Runs in SevenNet 0.13.0 with SevenNet-0 gave the maximum shift of a host atom and defect formation energy of the 11 oxygen interstitials in crystals that contain oxygen listed in the table.

```
crystal    crystal structure                            defect  max. shift of a host atom (Å)  defect formation energy (eV)
GeO2                    Pa-3  O interstitial, cell of 25 atoms                           0.67                           2.7
RhO2                P4_2/mnm  O interstitial, cell of 25 atoms                           0.68                           1.9
Li2Si2O5                Ccc2  O interstitial, cell of 37 atoms                           0.68                           1.8
Sc2AlInO6                 R3  O interstitial, cell of 41 atoms                           0.69                           1.9
SiGeO4                  Cmmm  O interstitial, cell of 25 atoms                           0.70                           2.7
LaAlO3                I4/mcm  O interstitial, cell of 41 atoms                           0.72                           2.2
SnO2                I4_1/amd  O interstitial, cell of 31 atoms                           0.72                           4.5
RuO2                P4_2/mnm  O interstitial, cell of 25 atoms                           0.72                           1.8
Li4TiO4                 Cmcm  O interstitial, cell of 37 atoms                           0.73                           0.8
GaInO3                   R3c  O interstitial, cell of 41 atoms                           0.85                           2.1
NbO2                  I4_1/a  O interstitial, cell of 25 atoms                           1.16                           2.1
```

At the top of the range for maximum shift of a host atom stood the O interstitial in NbO2 with 1.16 Å, and at the bottom stood the O interstitial in GeO2 with 0.67 Å. In this table, knowing the maximum shift of a host atom of a crystal said little about its defect formation energy. The defect formation energy of the O interstitial in SnO2 (4.5 eV) differed clearly from that of the O interstitial in Li4TiO4 (0.8 eV), even though their maximum shift of a host atom was nearly equal (0.72 Å and 0.73 Å). Energies of the neutral defects were referenced to the pure elements, with which atoms were exchanged.